We calculated band gap, volume per atom and density for 11 crystals of space group I-4 that contain tin with PBEsol, running GPAW 26.7.0. The values follow.

| crystal | band gap (eV) | volume per atom (Å³) | density (g/cm³) |
|---|---|---|---|
| Si4SnC5 | 1.529 | 11.305 | 4.28 |
| Mg2SiSnAs4 | 1.034 | 25.409 | 4.04 |
| Zr2HfSnSe8 | 0.375 | 23.558 | 6.53 |
| Zr2HfSnS8 | 0.837 | 20.278 | 5.02 |
| BaSrTiSnO6 | 3.058 | 12.940 | 6.26 |
| Si9Sn | 0.482 | 21.255 | 2.90 |
| SiGe5Sn2 | 0.000 | 25.106 | 5.20 |
| Zn2GeSnP4 | 1.007 | 21.015 | 4.41 |
| CdHgSnTe4 | 0.145 | 33.601 | 6.65 |
| Zr2HfSnO8 | 3.738 | 11.149 | 7.54 |
| ZnAu2SnS4 | 0.000 | 22.178 | 6.61 |

In the series Zr2HfSnO8 3.738 eV, Zr2HfSnS8 0.837 eV, Zr2HfSnSe8 0.375 eV, one element moves down its group and the band gap falls each time. Volume per atom and band gap tend to move in opposite directions in this table. The tendency fails for Mg2SiSnAs4 and Si9Sn: volume per atom 25.409 Å³ against 21.255 Å³, band gap 1.034 eV against 0.482 eV. The crystal with the larger volume per atom, Mg2SiSnAs4, has the larger band gap. Si4SnC5 and Zr2HfSnO8 have nearly the same volume per atom, 11.305 Å³ and 11.149 Å³, but clearly different band gaps, 1.529 eV and 3.738 eV.